## Crystals that contain zinc, calculated density and minimum direct gap

For 9 crystals that contain zinc, density and minimum direct gap were calculated with PBE using SIESTA and are tabulated below.

| crystal | density (g/cm³) | minimum direct gap (eV) |
|---|---|---|
| Zn2SnO4 (Pbam) | 6.11 | 1.1 |
| ZnHgS2 (P3m1) | 5.73 | 0.5 |
| Zn4SnO5 (Imm2) | 5.65 | 0.2 |
| ZnCdTe2 (R3m) | 5.35 | 0.7 |
| Zn3Cd5Se8 (Cm) | 5.16 | 0.7 |
| MgZn4O5 (Imm2) | 4.95 | 1.2 |
| ZnS (NiAs type) | 4.84 | 1.8 |
| MgZn3O4 (Pm) | 4.79 | 1.4 |
| ScZn2Al3O8 (R-3m) | 4.38 | 3.5 |

As the density rises, the minimum direct gap mostly falls. Compared with Zn4SnO5, Zn2SnO4 has the higher density (6.11 g/cm³ against 5.65 g/cm³), yet its minimum direct gap of 1.1 eV is larger than the 0.2 eV of Zn4SnO5. At 6.11 g/cm³, the density of Zn2SnO4 is the highest density in the table. At 4.38 g/cm³, that of ScZn2Al3O8 is the lowest density.